**Calculated volume per atom, static permittivity and minimum direct gap for crystals of two elements**

Calculations with r2SCAN+D3(BJ) in the unnamed plane-wave code were carried out for 6 crystals of two elements, and the resulting volume per atom, static permittivity and minimum direct gap are collected in the table.

```
crystal,structure,volume per atom (Å³),static relative permittivity,minimum direct gap (eV)
AlSb,wurtzite,29.03,11.24,1.443
Cs2O,R-3m,32.71,11.03,2.125
SnO2,Pbcn,11.78,11.58,2.163
Ge3N4,P6_3/m,12.24,9.31,2.747
SrO2,Cmcm,17.11,6.39,3.374
BN,zinc blende,5.84,6.89,9.622
```

A higher static permittivity mostly goes together with a smaller minimum direct gap in this table. An exception is found for SnO2 and AlSb: SnO2 has the higher static permittivity of the two (11.58 against 11.24), yet its minimum direct gap is larger (2.163 eV against 1.443 eV). Of all entries, SnO2 has the highest static permittivity, at 11.58, while SrO2 has the lowest static permittivity, at 6.39.